# Calculated ionisation energy, electron affinity and band gap for films that contain antimony

Each row is one of 13 films that contain antimony. The ionisation energy, electron affinity and band gap come from calculations with PW91. The program was GPAW 26.7.0. The calculations used structures already relaxed with a different method, PBEsol.

| crystal | crystal structure | film | ionisation energy (eV) | electron affinity (eV) | band gap (eV) |
|---|---|---|---|---|---|
| Al2SbP(11-20) | R3m | 4.1 Å | 5.397 | 3.5 | 1.880 |
| GaInSbP(11-20) | R3m | 4.2 Å | 5.094 | 3.5 | 1.569 |
| Al3GaSb3P(010) | Cm | 4.2 Å | 5.074 | 3.5 | 1.538 |
| AlGaInSb3(11-20) | P3m1 | 4.4 Å | 4.963 | 3.8 | 1.160 |
| InAlSb2(110) | I-42d | 9.0 Å | 4.775 | 4.0 | 0.803 |
| InSb(10-10) | wurtzite | 8.0 Å | 4.476 | 3.7 | 0.751 |
| GaInSb2(11-20) | R3m | 8.9 Å | 4.612 | 4.0 | 0.656 |
| Al2Ga3InSb6(10-10) | P31m | 6.6 Å | 4.852 | 4.3 | 0.551 |
| GaSb(10-10) | wurtzite | 14.9 Å | 4.465 | 4.0 | 0.431 |
| K3Sb(110) | Fm-3m | 11.9 Å | 2.661 | 2.3 | 0.406 |
| Zn2Si2Sb2AsP(11-20) | – | 8 Å, P at the surface | 4.993 | 4.6 | 0.393 |
| In6Sb2AsP3(010) | Cm | 19.5 Å | 4.586 | 4.2 | 0.379 |
| Al2Ga2In2Sb3As3(100) | – | 8 Å, Sb at the surface | 4.360 | 4.0 | 0.363 |

Compare the band gap with the ionisation energy. In most cases the crystal whose band gap is larger also has the higher ionisation energy. InSb(10-10) and Zn2Si2Sb2AsP(11-20) break the pattern. With 0.751 eV against 0.393 eV, InSb(10-10) has the larger band gap. Its ionisation energy of 4.476 eV is lower than the 4.993 eV of Zn2Si2Sb2AsP(11-20).